## Overview of band gaps in crystals of space group Cm that contain selenium

For 18 crystals of space group Cm that contain selenium, the band gaps were calculated with HSE06@PBE using GPAW 26.7.0, and the results are given below. These calculations start from structures relaxed with another method, PBE. The column for mean atomic mass is derived from the formula alone. Calculations like these do not tell whether every listed crystal can be made. Some have never been made and exist only on paper.

```
crystal       band gap (eV)  mean atomic mass (u)
Mg6Te3Se2S              2.6                 59.89
Na3Ag3Au2Se4            1.3                 91.87
Cd12TeSe9S2             1.4                 93.81
MgCdSn3Se5              0.7                 88.77
Mg2Cd2TeSe3             1.7                 79.74
Zn2Cd3TeSe4             1.4                 91.15
In2Sb2Te5Se             0.7                119.01
ZnCdSeS                 1.9                 72.21
Zn4SeS3                 2.7                 54.58
Mg2Zn2TeSe3             2.2                 67.99
Cd4Te3Se                1.0                113.93
Sb4Te5Se                0.5                120.40
Cd5Te4Se                1.0                115.14
Zn2Cd4Te3Se3            1.2                100.01
In4TeSe2S               0.6                 97.11
Mg2Hg2TeSe3             1.0                101.79
Mg3Zn3Se5S              2.6                 58.00
MgCd7Te5Se3             1.3                105.38
```

The largest band gap in the table belongs to Zn4SeS3 (2.7 eV), the smallest to Sb4Te5Se (0.5 eV). Most crystals with a higher mean atomic mass show a smaller band gap, although the pattern is not strict. The tendency does not hold for MgCd7Te5Se3 and MgCdSn3Se5. With 105.38 u against 88.77 u, MgCd7Te5Se3 leads in mean atomic mass, while its band gap of 1.3 eV is larger than the 0.7 eV of MgCdSn3Se5. Averaged over the 6 crystals that contain zinc, the band gap is 2.0 eV, compared with 1.1 eV for the rest.